The table lists volume per atom, degree of spin polarisation near the Fermi level and formation energy for 16 crystals that contain arsenic. All values are calculated with PBEsol in GPAW 26.7.0.

```
crystal,structure,volume per atom (Å³),degree of spin polarisation (%),formation energy (eV/atom)
Mn2AlAs3,P-6m2,16.5,26,-0.08
CaCoAgAs2,I-4m2,18.2,50,-0.34
VFeAs2,P-3m1,14.3,32,-0.33
ZnCo2As,Heusler,11.7,28,-0.07
KMnFeAs2,Cmme,19.1,43,-0.30
SrVNiAs2,I-4m2,19.0,62,-0.71
LiLaVAs2,Pmmm,19.1,23,-0.69
RbSrFe4As4,C2/m,18.7,33,-0.41
FeAs,NiAs type,13.6,34,-0.19
BaNbMnAs2,I-4m2,21.7,25,-0.65
RbMn2AsSe,I-4m2,27.0,23,0.01
Fe2As,P4/nmm,12.4,73,-0.11
CoAs,wurtzite,14.3,28,0.03
MnAs,rock salt,16.2,13,0.00
Ca3TiAs2C,P-6m2,22.3,7,-0.38
Mn2AsCl,P3m1,23.3,65,0.17
```

Volume per atom and degree of spin polarisation near the Fermi level show no clear relation in this table. SrVNiAs2 and RbSrFe4As4 have nearly the same volume per atom (19.0 Å³, 18.7 Å³) but clearly different degree of spin polarisation near the Fermi level (62 %, 33 %). Of all entries, Fe2As has the highest degree of spin polarisation near the Fermi level and Ca3TiAs2C the lowest degree of spin polarisation near the Fermi level, with 73 % and 7 %.